### Table of mean nearest-neighbour distance and density for crystals that contain germanium

For 6 crystals that contain germanium, the table gives the mean nearest-neighbour distance and density as calculated in the unnamed code at the HSE03 level. The mean atomic mass is not a calculated result. It follows directly from the formula.

```
crystal      structure  mean atomic mass (u)  mean nearest-neighbour distance (Å)  density (g/cm³)
AuGe4             Ccce                 97.50                               2.6370            8.498
Ti2TaPd3Ge3       Amm2                 90.43                               2.5475            9.662
Ti2Pd3MoGe3       Amm2                 80.98                               2.5314            8.778
Ti2Pd3WGe3        Amm2                 90.75                               2.5310            9.845
Ti2GeC        P6_3/mmc                 45.09                               2.2642            5.699
ZnGeO3             R-3                 37.20                               1.8950            6.239
```

Crystals with a higher mean atomic mass mostly have a larger mean nearest-neighbour distance as well. Ti2Pd3WGe3 and Ti2TaPd3Ge3 go against this tendency. Ti2Pd3WGe3 has the higher mean atomic mass (90.75 u against 90.43 u), yet its mean nearest-neighbour distance is smaller: 2.5310 Å against 2.5475 Å. Of all entries, AuGe4 has the largest mean nearest-neighbour distance (2.6370 Å) and ZnGeO3 the smallest mean nearest-neighbour distance (1.8950 Å).